### Films with (11-20) faces and their calculated mean nearest-neighbour distance, work function and density of states near the Fermi level

The table summarizes the mean nearest-neighbour distance, work function and density of states near the Fermi level computed for 7 films with (11-20) faces, using the LDA method as implemented in Quantum ESPRESSO 7.5.

\begin{tabular}{lrrrrr}
\hline
crystal & crystal structure & film & mean nearest-neighbour distance (Å) & work function (eV) & DOS within 0.2 eV of the Fermi level (states/eV per atom) \\
\hline
SbAs(11-20) & R3m & 4.0 Å & 2.6731 & 4.6 & 0.286 \\
Cu2Au(11-20) & CdI2 type & 4.1 Å & 2.4446 & 5.0 & 0.318 \\
AgAu2Sn(11-20) & P-6m2 & 6.2 Å & 2.7080 & 4.7 & 0.378 \\
Ba3Sc2Si10(11-20) & – & 10 Å, Sc at the surface & 2.6582 & 4.9 & 0.509 \\
WMoN2(11-20) & P6\_3/mmc & 5.6 Å & 2.0579 & 4.6 & 0.547 \\
Nb2N(11-20) & P-31m & 7.8 Å & 2.0846 & 3.8 & 0.664 \\
Zr2AlC(11-20) & P6\_3/mmc & 6.5 Å & 2.2696 & 3.2 & 0.688 \\
\hline
\end{tabular}

With 0.688 states/eV per atom, the density of states near the Fermi level of Zr2AlC(11-20) is the highest in the set. The lowest density of states near the Fermi level, 0.286 states/eV per atom, is calculated for SbAs(11-20). As a general tendency, crystals whose density of states near the Fermi level is higher have a smaller work function. An exception is provided by Ba3Sc2Si10(11-20) and SbAs(11-20): Ba3Sc2Si10(11-20) has the higher density of states near the Fermi level (0.509 states/eV per atom against 0.286 states/eV per atom), yet its work function is larger (4.9 eV against 4.6 eV).